## Crystals of space group I-4: computed volume per atom, effective electron mass and effective hole mass

For 7 crystals of space group I-4, volume per atom, effective electron mass and effective hole mass were calculated with mBEEF in VASP 6.6.1. The table sums up what came out.

| crystal | volume per atom (Å³) | electron mass (mₑ) | hole mass (mₑ) |
|---|---|---|---|
| HfSnS4 | 30.760 | 0.636 | 1.624 |
| NaGaSnS4 | 26.590 | 0.506 | 0.996 |
| GaAgSnS4 | 25.272 | 0.284 | 1.999 |
| LiGaSnS4 | 23.974 | 0.513 | 0.792 |
| Cd2SiSnP4 | 23.352 | 0.144 | 0.359 |
| GaAg2BSe4 | 22.267 | 0.135 | 0.780 |
| GaAg2BS4 | 18.922 | 0.232 | 0.915 |

For volume per atom, the range runs from 18.922 Å³ for GaAg2BS4 up to 30.760 Å³ for HfSnS4. Sorting by volume per atom mostly sorts by effective electron mass as well: crystals with a larger volume per atom generally show a larger effective electron mass. NaGaSnS4 and LiGaSnS4 are a case where it does not hold. NaGaSnS4 has 26.590 Å³ for volume per atom and LiGaSnS4 has 23.974 Å³, yet the effective electron mass of NaGaSnS4 is smaller, at 0.506 mₑ against 0.513 mₑ. Averaged over the 3 crystals that contain silver, the volume per atom is 22.154 Å³. The others average 26.169 Å³.